The table lists the formation energy, density of states near the Fermi level and volume per atom of 14 crystals that contain cobalt. I calculated all values with LDA in SIESTA.

| crystal | structure | formation energy (eV/atom) | DOS within 0.2 eV of the Fermi level (states/eV per atom) | volume per atom (Å³) |
|---|---|---|---|---|
| CoCu3 | R-3m | 0.077 | 0.701 | 10.590 |
| CoNi2Pd | R3m | 0.108 | 1.245 | 11.229 |
| Co2NiSn | P4/mmm | 0.059 | 1.373 | 12.020 |
| Co4SiGe3 | Pm | −0.353 | 0.795 | 12.107 |
| Co3Mo3SiGe2 | P-6 | −0.270 | 1.281 | 12.664 |
| NbCo2Mo | Cmmm | −0.070 | 0.928 | 12.720 |
| TaAlCoCu | Pmm2 | −0.080 | 0.629 | 12.991 |
| TaCoRhRu | Pmmm | −0.360 | 0.903 | 13.157 |
| Co2IrSi6 | Immm | −0.581 | 0.330 | 13.182 |
| Al6Co2Ni | P-3m1 | −0.376 | 0.573 | 14.339 |
| CoNiPt2Ge4 | Pm | −0.399 | 0.353 | 14.340 |
| CoAu2PtSi4 | Pm | −0.292 | 0.350 | 14.709 |
| TlCo2S2 | I4/mmm | −0.532 | 0.799 | 16.511 |
| CoTe2 | CdI2 type | −0.129 | 0.541 | 21.540 |

- The volume per atom is largest for CoTe2 (21.540 Å³) and smallest for CoCu3 (10.590 Å³).
- Where the formation energy is higher, the volume per atom is mostly smaller.
- The tendency does not hold for CoTe2 and Co2IrSi6. With −0.129 eV/atom against −0.581 eV/atom, CoTe2 has the higher formation energy, but its volume per atom, 21.540 Å³, is larger than that of Co2IrSi6, 13.182 Å³.